Calculations with PBE in GPAW 26.7.0 gave the band gap, density and mean nearest-neighbour distance of 9 crystals that contain barium, which are listed here.

| crystal | band gap (eV) | density (g/cm³) | mean nearest-neighbour distance (Å) |
|---|---|---|---|
| CsBa2AsBr2 (P-6m2) | 1.0 | 4.2 | 3.450 |
| BaNaLi4Si2 (Pmm2) | 0.0 | 2.2 | 2.807 |
| BaAl2Si2 (Pnma) | 0.0 | 3.5 | 2.690 |
| Ba2HfS4 (I4/mmm) | 0.9 | 4.9 | 2.686 |
| BaAg2SnSe4 (I222) | 0.2 | 5.5 | 2.681 |
| BaZrSi2Ge2 (Imm2) | 0.0 | 5.2 | 2.626 |
| Ba2HfO4 (I4/mmm) | 3.5 | 7.1 | 2.270 |
| BaTiSnPbO6 (F-43m) | 2.8 | 7.5 | 2.176 |
| BaTiSnPbO6 (Pm) | 2.1 | 7.3 | 2.104 |

Crystals with a higher density tend to have a smaller mean nearest-neighbour distance. CsBa2AsBr2 and BaNaLi4Si2 run against this tendency: CsBa2AsBr2 has the higher density (4.2 g/cm³ against 2.2 g/cm³), yet its mean nearest-neighbour distance is larger (3.450 Å against 2.807 Å). The density ranges from 2.2 g/cm³ for BaNaLi4Si2 to 7.5 g/cm³ for BaTiSnPbO6 (F-43m). For the 3 crystals that contain oxygen, the mean density is 7.3 g/cm³. For the remaining crystals it is 4.2 g/cm³.